## Point defects in crystals that contain zinc: change in volume per atom and distance to the site's neighbours

The following 9 point defects in crystals that contain zinc were calculated with r2SCAN, using VASP. For each crystal the table shows the change in volume per atom and distance to the site's neighbours.

```
crystal,crystal structure,defect,change in volume (%),mean distance to neighbours (Å)
Zn4SeS3,Pm,16.7% Cl,3.8,2.57
Zn3SeS2,Cm,12.5% Sb,3.2,2.56
ZnCu2GeTe4,I-42m,"Ga-doped, cell of 32 atoms",0.9,2.66
ZnCd2S3,P3m1,"As-doped, cell of 24 atoms",0.7,2.58
CaZn2P2,P-3m1,"Ge-doped, cell of 30 atoms",0.7,2.48
Cu2ZnSnS4,I-42m,"Co-doped, cell of 32 atoms",0.6,2.28
LaZn,CsCl type,"Cu-doped, cell of 32 atoms",-0.5,3.21
ZnTe,R3m,"25% Cl, +2% biaxial strain in the (111) plane",-1.7,2.68
Sr2ZnN2,I4/mmm,"Y-doped, cell of 25 atoms",-2.6,2.49
```

Looking at the change in volume per atom column, the largest value is 3.8 % for Zn4SeS3 with 16.7% Cl and the smallest is -2.6 % for Y-doped Sr2ZnN2. In this table there is no clear relation between the change in volume per atom and the distance to the site's neighbours.